Entries: 12 films with (110) faces that contain oxygen. Columns: band gap and ionisation energy, as calculated with r2SCAN in VASP. Geometries come from an earlier relaxation with LDA.

| crystal | crystal structure | film | band gap (eV) | ionisation energy (eV) |
|---|---|---|---|---|
| CsKO(110) | half-Heusler | 11.7 Å | 1.408 | 2.18 |
| SrO(110) | rock salt | 5.4 Å | 1.488 | 2.87 |
| CaO(110) | rock salt | 13.3 Å | 2.687 | 3.74 |
| MgZnO2(110) | P4/mmm | 12.6 Å | 2.010 | 4.50 |
| Si6SbN5O3(110) | – | 14 Å, Sb at the surface | 0.839 | 5.17 |
| CdO(110) | zinc blende | 10.6 Å | 0.629 | 5.86 |
| ZrHfO4(110) | I4_1/a | 7.1 Å | 4.047 | 5.95 |
| Si2N2O(110) | – | 14 Å, N at the surface | 4.330 | 6.94 |
| HfO2(110) | rutile | 13.5 Å | 4.246 | 7.66 |
| TiO2(110) | P4_2/mnm | 6.4 Å | 2.844 | 7.88 |
| NbBO4(110) | I4_1/amd | 8.7 Å | 3.206 | 8.21 |
| SiO2(110) | C222_1 | 4.3 Å | 6.400 | 8.77 |

The band gap spans 0.629 eV (CdO(110)) to 6.400 eV (SiO2(110)). In most cases a higher ionisation energy comes with a larger band gap. Not every pair follows this. For CdO(110) the ionisation energy is 5.86 eV, for SrO(110) it is 2.87 eV, yet the band gap of CdO(110), at 0.629 eV, is smaller than the 1.488 eV of SrO(110).